For 16 films that contain selenium, the ionisation energy, electron affinity and minimum direct gap listed here come from calculations with PBE, carried out in CP2K 2026.2. These calculations started from structures already relaxed with LDA.

```json
[
  {"crystal": "LiSbSe2(010)", "crystal structure": "Cm", "film": "8.4 Å", "ionisation energy (eV)": 4.97, "electron affinity (eV)": 4.8, "minimum direct gap (eV)": 0.207},
  {"crystal": "Sb4Te3Se3(010)", "crystal structure": "Cm", "film": "6.2 Å", "ionisation energy (eV)": 4.34, "electron affinity (eV)": 4.0, "minimum direct gap (eV)": 0.349},
  {"crystal": "Pt3Se4S2(010)", "crystal structure": "Cm", "film": "3.7 Å", "ionisation energy (eV)": 4.62, "electron affinity (eV)": 4.4, "minimum direct gap (eV)": 0.398},
  {"crystal": "PdPtSe2S2(010)", "crystal structure": "P2_1/c", "film": "5.6 Å", "ionisation energy (eV)": 5.12, "electron affinity (eV)": 4.9, "minimum direct gap (eV)": 0.406},
  {"crystal": "TlSe(101)", "crystal structure": "I4/mcm", "film": "7.8 Å", "ionisation energy (eV)": 4.75, "electron affinity (eV)": 4.2, "minimum direct gap (eV)": 0.744},
  {"crystal": "ZnCdTeSe(11-20)", "crystal structure": "R3m", "film": "12.7 Å", "ionisation energy (eV)": 5.11, "electron affinity (eV)": 3.9, "minimum direct gap (eV)": 1.171},
  {"crystal": "GaCuSe2(110)", "crystal structure": "I-42d", "film": "7.8 Å", "ionisation energy (eV)": 5.00, "electron affinity (eV)": 3.8, "minimum direct gap (eV)": 1.207},
  {"crystal": "Pb2TeSe(11-20)", "crystal structure": "R-3m", "film": "4.4 Å", "ionisation energy (eV)": 4.60, "electron affinity (eV)": 3.4, "minimum direct gap (eV)": 1.323},
  {"crystal": "ZnSe(110)", "crystal structure": "zinc blende", "film": "11.8 Å", "ionisation energy (eV)": 5.55, "electron affinity (eV)": 3.7, "minimum direct gap (eV)": 1.882},
  {"crystal": "MgSnSeS(11-20)", "crystal structure": "R3m", "film": "5.9 Å", "ionisation energy (eV)": 5.00, "electron affinity (eV)": 3.3, "minimum direct gap (eV)": 1.960},
  {"crystal": "Bi2SeO2(101)", "crystal structure": "I4/mmm", "film": "3.7 Å", "ionisation energy (eV)": 4.96, "electron affinity (eV)": 3.3, "minimum direct gap (eV)": 2.055},
  {"crystal": "Zn3Cd2Se2S3(11-20)", "crystal structure": "R3m", "film": "7.9 Å", "ionisation energy (eV)": 5.95, "electron affinity (eV)": 3.9, "minimum direct gap (eV)": 2.083},
  {"crystal": "Cd3Te2Se(11-20)", "crystal structure": "P3m1", "film": "4.5 Å", "ionisation energy (eV)": 5.36, "electron affinity (eV)": 3.2, "minimum direct gap (eV)": 2.208},
  {"crystal": "K2Se(111)", "crystal structure": "antifluorite", "film": "17.2 Å", "ionisation energy (eV)": 3.36, "electron affinity (eV)": 1.2, "minimum direct gap (eV)": 2.267},
  {"crystal": "Zn5Se2S3(11-20)", "crystal structure": "R3m", "film": "7.6 Å", "ionisation energy (eV)": 5.88, "electron affinity (eV)": 3.4, "minimum direct gap (eV)": 2.471},
  {"crystal": "Mg2SeS(11-20)", "crystal structure": "R3m", "film": "14.2 Å", "ionisation energy (eV)": 6.42, "electron affinity (eV)": 3.5, "minimum direct gap (eV)": 2.895}
]
```

The minimum direct gap spans a range from 0.207 eV for LiSbSe2(010) up to 2.895 eV for Mg2SeS(11-20). In most cases, the crystals with the larger electron affinity turn out to be the ones with the smaller minimum direct gap. Zn3Cd2Se2S3(11-20) and Pb2TeSe(11-20) go against the tendency: Zn3Cd2Se2S3(11-20) has the larger electron affinity of the two (3.9 eV against 3.4 eV), while its minimum direct gap is larger (2.083 eV against 1.323 eV). Likewise, the electron affinity of Mg2SeS(11-20) is larger than that of MgSnSeS(11-20), 3.5 eV against 3.3 eV, and still its minimum direct gap is larger, with 2.895 eV for Mg2SeS(11-20) compared with 1.960 eV for MgSnSeS(11-20).